The table covers 9 films with (11-20) faces. Its columns give the electron affinity and band gap, as calculated with PBE0@PBE in GPAW 26.7.0. Structure relaxation was done earlier, with LDA.

| crystal | crystal structure | film | electron affinity (eV) | band gap (eV) |
|---|---|---|---|---|
| Cs2ICl(11-20) | R-3m | 10.0 Å | 0.8 | 5.4 |
| SnC(11-20) | wurtzite | 3.5 Å, H-capped | 1.0 | 5.4 |
| Si3Ge(11-20) | P3m1 | 3.8 Å, H-capped | 2.0 | 4.4 |
| Mg3ZnO4(11-20) | P3m1 | 4.8 Å | 2.3 | 4.8 |
| Zn2CdTe3(11-20) | P3m1 | 8.7 Å | 2.8 | 3.3 |
| NaNbO3(11-20) | R3c | 8.1 Å | 3.3 | 5.5 |
| Mg2ZnCdO4(11-20) | P3m1 | 8.2 Å | 3.3 | 3.9 |
| InAlN2(11-20) | P3m1 | 9.8 Å | 3.6 | 2.8 |
| B3SbAsP(11-20) | P3m1 | 6.8 Å | 4.1 | 1.6 |

The band gap and the electron affinity tend to move in opposite directions. A larger band gap usually goes with a smaller electron affinity. NaNbO3(11-20) and Si3Ge(11-20) are an exception. NaNbO3(11-20) has the larger band gap (5.5 eV against 4.4 eV). Yet its electron affinity is larger, at 3.3 eV against 2.0 eV. A similar band gap does not mean a similar electron affinity. Cs2ICl(11-20) and NaNbO3(11-20) have a band gap of 5.4 eV and 5.5 eV, but an electron affinity of 0.8 eV and 3.3 eV.